**Crystals that contain lead: density of states near the Fermi level and maximum atomic spin moment**

We calculated density of states near the Fermi level and maximum atomic spin moment for 18 crystals that contain lead with PBEsol, using SIESTA, and put the results in the table below. Before any of this, the crystal structures were relaxed using PBE. Just to be clear, the mean atomic mass comes from the formula, not from the calculations.

<table>
<tr><th>crystal</th><th>structure</th><th>DOS within 0.2 eV of the Fermi level (states/eV per atom)</th><th>mean atomic mass (u)</th><th>max. spin moment of an atom (μB)</th></tr>
<tr><td>BaMnPbBi</td><td>Imm2</td><td>0.6</td><td>152.1</td><td>3.9</td></tr>
<tr><td>LaMnPb2</td><td>I4/mmm</td><td>0.7</td><td>152.1</td><td>3.9</td></tr>
<tr><td>BaMnPb2</td><td>I4/mmm</td><td>0.8</td><td>151.7</td><td>4.0</td></tr>
<tr><td>SrMnPb2</td><td>I4/mmm</td><td>0.8</td><td>139.2</td><td>3.9</td></tr>
<tr><td>CaMnPb2</td><td>I4/mmm</td><td>0.8</td><td>127.4</td><td>3.8</td></tr>
<tr><td>Mn2PbSb</td><td>P-6m2</td><td>0.5</td><td>109.7</td><td>3.5</td></tr>
<tr><td>BaV2PbSe6</td><td>P-6m2</td><td>0.8</td><td>92.0</td><td>1.1</td></tr>
<tr><td>ZnCo4Pb</td><td>P-6m2</td><td>1.6</td><td>84.7</td><td>1.6</td></tr>
<tr><td>Mn2CdFe4Pb</td><td>R-3m</td><td>1.2</td><td>81.6</td><td>2.8</td></tr>
<tr><td>RuSnPb2O6</td><td>P4/mmm</td><td>0.4</td><td>73.0</td><td>0.9</td></tr>
<tr><td>RuPbO3</td><td>cubic perovskite</td><td>0.6</td><td>71.3</td><td>1.0</td></tr>
<tr><td>NbRuPb2O6</td><td>P4/mmm</td><td>0.3</td><td>70.4</td><td>0.8</td></tr>
<tr><td>ZrRuPb2O6</td><td>P4/mmm</td><td>0.3</td><td>70.3</td><td>1.2</td></tr>
<tr><td>NbFePb2O6</td><td>P4/mmm</td><td>0.2</td><td>65.9</td><td>3.5</td></tr>
<tr><td>TiNbPb2O6</td><td>P4/mmm</td><td>0.3</td><td>65.1</td><td>0.0</td></tr>
<tr><td>TiCrPb2O6</td><td>P4/mmm</td><td>0.3</td><td>61.0</td><td>1.9</td></tr>
<tr><td>Ti2NbPbO6</td><td>P4/mmm</td><td>0.9</td><td>49.2</td><td>0.0</td></tr>
<tr><td>ZrTi2PbO6</td><td>P4/mmm</td><td>0.7</td><td>49.0</td><td>0.1</td></tr>
</table>

Look at CaMnPb2 3.8 μB, SrMnPb2 3.9 μB, BaMnPb2 4.0 μB. Only one element changes, going down the group, and maximum atomic spin moment goes up steadily. In most cases, a crystal with a larger maximum atomic spin moment also has a higher mean atomic mass. One exception is NbFePb2O6 against BaV2PbSe6: NbFePb2O6 has the larger maximum atomic spin moment (3.5 μB versus 1.1 μB), but its mean atomic mass is lower, 65.9 u versus 92.0 u. Of the crystals listed, 7 contain manganese. Their maximum atomic spin moment averages 3.7 μB, against 1.1 μB for the remaining ones.